# Defect formation energy, maximum gap near the Fermi level and maximum shift of a host atom for a set of hydrogen interstitials in crystals that contain oxygen

This table gives defect formation energy, maximum gap near the Fermi level and maximum shift of a host atom for 6 hydrogen interstitials in crystals that contain oxygen. None of these values are measured. They come from PBEsol calculations carried out in VASP.

| crystal | crystal structure | defect | defect formation energy (eV) | max. gap near the Fermi level (eV) | max. shift of a host atom (Å) |
|---|---|---|---|---|---|
| ZrO2 | P4_2/mnm | H interstitial, cell of 25 atoms | 1.7 | 3.7 | 0.380 |
| Al4GeO8 | C2/m | H interstitial, cell of 27 atoms | 2.2 | 3.2 | 0.282 |
| Ba2ZrSnO6 | P4/mmm | H interstitial, cell of 31 atoms | 2.4 | 3.1 | 0.282 |
| ZnSiO3 | R32 | H interstitial, cell of 41 atoms | 3.2 | 3.0 | 0.403 |
| HfSiGeSnO8 | I-4m2 | H interstitial, cell of 25 atoms | 1.1 | 2.1 | 0.482 |
| InBiO3 | R32 | H interstitial, cell of 31 atoms | 1.1 | 1.5 | 0.795 |

The maximum shift of a host atom and the maximum gap near the Fermi level tend to move in opposite directions here: a larger maximum shift of a host atom usually comes with a smaller maximum gap near the Fermi level. Compare the H interstitial in ZrO2 with the H interstitial in Ba2ZrSnO6. Although the H interstitial in ZrO2 has the larger maximum shift of a host atom (0.380 Å versus 0.282 Å), its maximum gap near the Fermi level of 3.7 eV is larger than the 3.1 eV of the H interstitial in Ba2ZrSnO6.

For the defects, two points apply: they are neutral, and their energies are for atoms exchanged with the pure elements.